We calculated the net spin moment per atom and work function of 13 films that contain nickel with PBEsol in VASP and give the results in the table.

| crystal | crystal structure | film | net moment per atom (μB) | work function (eV) |
|---|---|---|---|---|
| FeNi(11-20) | R-3m | 8.7 Å | 1.7 | 4.42 |
| Fe5CoNi2(010) | Cmm2 | 3.8 Å | 2.1 | 4.88 |
| NiAg(110) | CsCl type | 8.5 Å | 0.2 | 4.79 |
| FeNi4(100) | – | 7 Å, Ni at the surface | 1.1 | 4.91 |
| NiCuRu(010) | Imm2 | 7.2 Å | 0.4 | 5.09 |
| FeNiPt2(110) | – | 8 Å, Ni at the surface | 1.1 | 5.16 |
| Hf3V2Ni5Si5(110) | – | 10 Å, V at the surface | 0.1 | 4.68 |
| Ni2CuAg(110) | – | 8 Å, Cu at the surface | 0.2 | 4.88 |
| MnCoNi2(110) | F-43m | 7.9 Å | 1.6 | 4.71 |
| Ni2Pt(10-11) | P-3m1 | 6.4 Å | 0.6 | 5.19 |
| Co2NiPd(11-20) | R-3m | 5.1 Å | 1.1 | 4.67 |
| FeNiPd(010) | Imm2 | 7.0 Å | 1.3 | 4.65 |
| ScMnNi2P2(010) | Pmc2_1 | 13.7 Å | 0.5 | 3.14 |

The net spin moment per atom ranges from 0.1 μB for Hf3V2Ni5Si5(110) up to 2.1 μB for Fe5CoNi2(010). Knowing the net spin moment per atom of a crystal in this set says little about its work function. The 3 crystals that contain cobalt have a mean net spin moment per atom of 1.6 μB, the others one of 0.7 μB.